We take 12 crystals that contain yttrium and compare their density, volume per atom and formation energy, calculated with SevenNet-0 using SevenNet 0.13.0. The mean atomic mass is not a calculated result. It follows directly from the formula.

| crystal | structure | mean atomic mass (u) | density (g/cm³) | volume per atom (Å³) | formation energy (eV/atom) |
|---|---|---|---|---|---|
| YScO3 | R3c | 36.37 | 4.55 | 13.260 | −3.5680 |
| LaYTa2O8 | Cm | 59.81 | 6.10 | 16.272 | −3.2105 |
| YNbO4 | P2/c | 40.97 | 5.36 | 12.685 | −3.1259 |
| YScNb2O8 | P2 | 37.31 | 4.89 | 12.673 | −3.0726 |
| YHF2 | P4/mmm | 31.98 | 2.53 | 20.975 | −2.7914 |
| YAl4Ga2InO12 | R3 | 32.15 | 5.13 | 10.398 | −2.5153 |
| Y4N3F3 | P2/m | 45.46 | 5.03 | 15.019 | −2.4305 |
| YIn3O6 | Pm | 52.94 | 6.78 | 12.957 | −2.0029 |
| BaYCuAgO5 | P4mm | 53.07 | 6.23 | 14.151 | −1.7289 |
| YAgSO | I-4m2 | 61.21 | 5.59 | 18.196 | −1.5323 |
| YCuAs2 | P4/nmm | 75.57 | 6.61 | 18.986 | −0.8266 |
| YScAl2In2N6 | P3m1 | 41.79 | 5.97 | 11.622 | −0.8012 |

On the whole, the crystals with a higher density are also the ones with a higher mean atomic mass. The trend fails for YIn3O6 and YAgSO. YIn3O6 leads in density, 6.78 g/cm³ to 5.59 g/cm³, and yet its mean atomic mass of 52.94 u is lower than the 61.21 u of YAgSO. The volume per atom decides it here. For YAgSO it is 18.196 Å³, for YIn3O6 only 12.957 Å³. Since density is the mean atomic mass divided by that volume, YAgSO ends up less dense even though its atoms are heavier.